### Computed band gaps for crystals that contain germanium

We consider 10 crystals that contain germanium. Their band gaps were calculated at the PBE+rVV10L level with VASP 6.6.1 and are listed in the table. Prior to these calculations, the structures were relaxed with rVV10. The mean atomic mass in the table is not a result of the calculations but follows directly from the formula.

\begin{tabular}{lrr}
\hline
crystal & band gap (eV) & mean atomic mass (u) \\
\hline
GeSnTe2 (Pmc2\_1) & 0.26 & 111.6 \\
Ge3SnTeSe3 (Pm) & 0.58 & 87.6 \\
Ge3Sn5O8 (Cm) & 1.58 & 58.7 \\
Ge6Sn2TeSe6S (Cm) & 0.71 & 81.7 \\
Ge3SnSe3S (Pm) & 0.70 & 75.7 \\
GeSnS2 (Pmc2\_1) & 0.99 & 63.9 \\
Ge2BiSbTe5 (P3m1) & 0.45 & 123.8 \\
GaGe2SbTe5 (P3m1) & 0.00 & 108.3 \\
ScGe2SbTe5 (P3m1) & 0.42 & 105.6 \\
GeSb2Te2Se2 (R3m) & 0.44 & 104.2 \\
\hline
\end{tabular}

- A higher mean atomic mass is mostly accompanied by a smaller band gap in this set, though not in every case.
- Compared with GaGe2SbTe5, Ge2BiSbTe5 has a higher mean atomic mass (123.8 u versus 108.3 u) but a band gap that is larger (0.45 eV versus 0.00 eV), contrary to the general tendency.
- Taking only the 7 crystals that contain tellurium, the mean band gap comes to 0.41 eV. Over all other entries it is 1.09 eV.